Calculations with PBEsol in the unnamed code were carried out for 7 crystals that contain rhodium. The resulting density of states near the Fermi level, elastic constant C44 and elastic constant C11 are summarized in the table.

| crystal | structure | DOS within 0.2 eV of the Fermi level (states/eV per atom) | C44 (GPa) | C11 (GPa) |
|---|---|---|---|---|
| Al3Ni2Rh | P-3m1 | 0.55 | 45.97 | 311 |
| AuRhSn2 | P-3m1 | 0.43 | 53.65 | 155 |
| Cu2RhIr | P3m1 | 0.93 | 77.24 | 433 |
| Al2PtRh | P4/mmm | 0.40 | 100.02 | 216 |
| Al2RhMo | P4/mmm | 0.57 | 118.35 | 348 |
| Al3NiRhIr | P4mm | 0.42 | 128.34 | 305 |
| Rh3Mo | Cu3Au type | 0.93 | 201.66 | 478 |

The 4 crystals that contain aluminium have a mean density of states near the Fermi level of 0.48 states/eV per atom, compared with 0.76 states/eV per atom for the remaining crystals. A broad positive relation between density of states near the Fermi level and elastic constant C11 is seen: the crystals with a higher density of states near the Fermi level mostly show a higher elastic constant C11. An exception to this tendency is provided by AuRhSn2 and Al2PtRh: AuRhSn2 has the higher density of states near the Fermi level of the two (0.43 states/eV per atom against 0.40 states/eV per atom), yet its elastic constant C11 (155 GPa) is lower than that of Al2PtRh (216 GPa).